**Crystals of the Cu3Au type: calculated minimum optical phonon frequency, density, lattice parameter a and maximum zone-centre phonon frequency without LO shift**

We used CP2K with rev-vdW-DF2 to calculate the minimum optical phonon frequency, density, lattice parameter a and maximum zone-centre phonon frequency without LO shift of 7 crystals of the Cu3Au type, and the table summarizes what came out.

```
crystal	min. optical phonon at Γ (cm⁻¹)	density (g/cm³)	a (Å)	max. phonon at Γ, no LO shift (cm⁻¹)
YPb3	62	9.80	4.94	113.2
LaPd3	93	10.09	4.23	161.4
YPd3	125	9.80	4.10	189.3
Ir3Pb	47	19.57	4.05	162.0
ScPd3	133	9.57	3.98	212.7
ZnPt3	108	18.00	3.92	191.6
TiPd3	137	10.23	3.91	218.2
```

Of all the crystals listed, YPb3 has the largest lattice parameter a (4.94 Å) and TiPd3 the smallest (3.91 Å). The lattice parameter a tends to run against the maximum zone-centre phonon frequency without LO shift, being smaller for most crystals whose maximum zone-centre phonon frequency without LO shift is higher. YPd3 and Ir3Pb run against this tendency. Although the maximum zone-centre phonon frequency without LO shift of YPd3 is higher, 189.3 cm⁻¹ as against 162.0 cm⁻¹, its lattice parameter a (4.10 Å) is larger than that of Ir3Pb (4.05 Å).